# Computed band gap, minimum optical phonon frequency, density and maximum zone-centre phonon frequency without LO shift, crystals that contain oxygen

The table lists the band gap, minimum optical phonon frequency, density and maximum zone-centre phonon frequency without LO shift of 10 crystals that contain oxygen, calculated with LDA in VASP 6.6.1.

| crystal | band gap (eV) | min. optical phonon at Γ (cm⁻¹) | density (g/cm³) | max. phonon at Γ, no LO shift (cm⁻¹) |
|---|---|---|---|---|
| BaCaHf2O6 (Amm2) | 3.65 | -98.4 | 7.695 | 822 |
| Ga2O3 (P-3m1) | 2.32 | -79.0 | 6.164 | 569 |
| Ba2CaMoO6 (I4/m) | 2.25 | 51.4 | 5.979 | 806 |
| BaCaTi2O6 (I-42m) | 1.96 | -90.1 | 5.265 | 799 |
| NaTaSO2 (P4/mmm) | 1.26 | -149.8 | 5.962 | 535 |
| SnO2 (P4_2/mnm) | 1.13 | 101.4 | 6.993 | 755 |
| InAgO (P4/mmm) | 0.00 | -86.8 | 8.084 | 358 |
| Ba2IrO4 (I4/mmm) | 0.00 | 98.8 | 8.597 | 650 |
| TiBiO3 (cubic perovskite) | 0.00 | -76.8 | 8.592 | 577 |
| GePbO4 (Cmmm) | 0.00 | 44.7 | 8.322 | 731 |

For most crystals, the higher the density, the smaller the band gap. BaCaHf2O6 and NaTaSO2 go against this. BaCaHf2O6 has the higher density (7.695 g/cm³ against 5.962 g/cm³), yet its band gap, 3.65 eV, is larger than that of NaTaSO2, 1.26 eV. Splitting the table by whether the crystals contain calcium gives a mean band gap of 2.62 eV for those 3 and 0.67 eV for the others. In the table, a negative phonon frequency stands for an imaginary one. Such a mode shows that the structure is unstable as given. Calculations of this kind do not show whether all of these crystals can be made. Some exist only on paper.